Using UPET with PET-OMat-S, we calculated the density and mean nearest-neighbour distance of 16 crystals that contain cadmium. Here are the numbers. The mean atomic mass needs no calculation of this kind, since the formula fixes it.

```
crystal               density (g/cm³)  mean atomic mass (u)  mean nearest-neighbour distance (Å)
ZnCdSi2O6 (Cm)                  5.508                  33.0                                 1.84
CdNi3O4 (Pm-3m)                 6.830                  44.1                                 2.20
Zn3CdO4 (P3m1)                  5.743                  46.6                                 2.02
CdCo6Cu2Si3 (Cmmm)              8.093                  56.4                                 2.39
Zn2CdS3 (Cmc2_1)                4.267                  56.6                                 2.40
MnCdCoSi (P4mm)                 7.824                  63.6                                 2.48
ZnCd2S3 (Imm2)                  4.454                  64.4                                 2.43
Mg2Zn2Cd4Te5Se3 (Pm)            4.949                  94.0                                 2.66
CdAg2SnSe4 (Aem2)               5.392                  95.3                                 2.60
CdAg2SnSe4 (I-4)                5.463                  95.3                                 2.63
CdPbS2 (Cm)                     6.675                  95.9                                 2.81
LaCdGe (P-6m2)                  6.859                 108.0                                 2.89
Cd3HgTe2Se2 (P3m1)              5.948                 118.9                                 2.75
ZnCd4HgTe6 (Pm)                 5.815                 123.4                                 2.81
ZnCdHgTe3 (Imm2)                6.170                 126.9                                 2.78
CdAu3 (Fm-3m)                  15.639                 175.8                                 2.89
```

As a rule of thumb for this table, the larger the mean nearest-neighbour distance, the higher the mean atomic mass, although the trend is not strict. For LaCdGe against ZnCdHgTe3 it works the other way: the larger mean nearest-neighbour distance belongs to LaCdGe (2.89 Å against 2.78 Å), but the mean atomic mass of LaCdGe is lower (108.0 u against 126.9 u). One limit to keep in mind: calculations of this kind do not show whether a crystal can be made, and some of these exist only on paper.